## Density and volume per atom computed for crystals that contain beryllium

For 7 crystals that contain beryllium we compute the density and volume per atom with r2SCAN+rVV10, using the unnamed code, and collect the results in the table below. The column of mean atomic masses follows from the formulas and owes nothing to the calculations.

```
crystal,density (g/cm³),mean atomic mass (u),volume per atom (Å³)
Be2C (antifluorite),2.477,10.01,6.7
BeCu2O2 (I4/mmm),5.301,33.62,10.5
BeS (zinc blende),2.380,20.54,14.3
Be2As3P (R-3m),4.266,45.63,17.8
Be2TeSe4 (I4/mmm),4.668,65.93,23.5
BeGeSb2 (Pmn2_1),5.375,81.29,25.1
BeI2 (Ibam),4.280,87.60,34.0
```

For the volume per atom, BeI2 marks the upper end of the table at 34.0 Å³, and Be2C marks the lower end at 6.7 Å³. The volume per atom and the mean atomic mass largely move together: where the volume per atom is larger, the mean atomic mass is usually higher too. Compare BeS with BeCu2O2. The volume per atom of BeS is larger (14.3 Å³ against 10.5 Å³), while its mean atomic mass is lower (20.54 u against 33.62 u).